The distance to the site's neighbours and change in volume per atom of 8 sulfur-doped crystals appear in the table that follows. They come from calculations with LDA, carried out in GPAW.

| crystal | crystal structure | defect | mean distance to neighbours (Å) | change in volume (%) |
|---|---|---|---|---|
| Mg2SnPCl3 | P4/mmm | S-doped, cell of 28 atoms | 2.7342 | 1.37 |
| In2AsP | P3m1 | S-doped, cell of 36 atoms | 2.5991 | 0.24 |
| Li5Br2Cl3 | R-3m | S-doped, cell of 40 atoms | 2.5398 | −1.21 |
| Al5AsP4 | R3m | S-doped, cell of 40 atoms | 2.4104 | −1.04 |
| SiGe | P3m1 | S-doped, cell of 36 atoms | 2.4064 | −0.10 |
| MnTe2 | Pa-3 | S-doped, cell of 24 atoms | 2.3682 | −2.04 |
| Si3As4 | P-43m | S-doped, cell of 28 atoms | 2.2974 | −1.13 |
| Si3N4 | I-43d | S-doped, cell of 28 atoms | 2.1084 | 4.31 |

The change in volume per atom is largest for S-doped Si3N4 (4.31 %) and smallest for S-doped MnTe2 (−2.04 %). The change in volume per atom does not follow the distance to the site's neighbours in any obvious way here.